For this part of the work we calculated the volume per atom and density of 10 crystals that contain bromine, using PBE as implemented in VASP, and the results are collected in the table below. The column for mean atomic mass is derived from the formulas alone and required no calculation.

| crystal | volume per atom (Å³) | mean atomic mass (u) | density (g/cm³) |
|---|---|---|---|
| TiBr3 (P1) | 35.2 | 72 | 3.4 |
| Dy3Br (Fm-3m) | 30.0 | 142 | 7.8 |
| Si5Br2 (Pmmm) | 31.1 | 43 | 2.3 |
| Ca2Br3 (R-3m) | 34.0 | 64 | 3.1 |
| B5Br3 (Pm-3m) | 13.4 | 37 | 4.5 |
| CoBr4 (P-43m) | 44.8 | 76 | 2.8 |
| Sn2H3Br (P-4m2) | 19.2 | 53 | 4.6 |
| Ta3Br (P4/mmm) | 18.6 | 156 | 13.9 |
| ZrBr3 (C2/m) | 34.8 | 83 | 3.9 |
| ScBBr6 (P4/mnc) | 35.8 | 67 | 3.1 |

The table suggests that a higher density goes, more often than not, with a smaller volume per atom. This tendency does not hold everywhere. TiBr3 has a higher density than Si5Br2 (3.4 g/cm³ against 2.3 g/cm³), yet its volume per atom of 35.2 Å³ is larger than the 31.1 Å³ of Si5Br2. The higher density of TiBr3 compared with Si5Br2 comes despite its larger volume per atom. The explanation lies in the mean atomic mass, which is 72 u for TiBr3 and 43 u for Si5Br2, and because density is mass over volume per atom, the heavier atoms outweigh the extra room they occupy. The highest density in the table belongs to Ta3Br (13.9 g/cm³), and the lowest to Si5Br2 (2.3 g/cm³).

The volumes from PBE are, as a rule, slightly larger than measured, leading to densities that are slightly too low.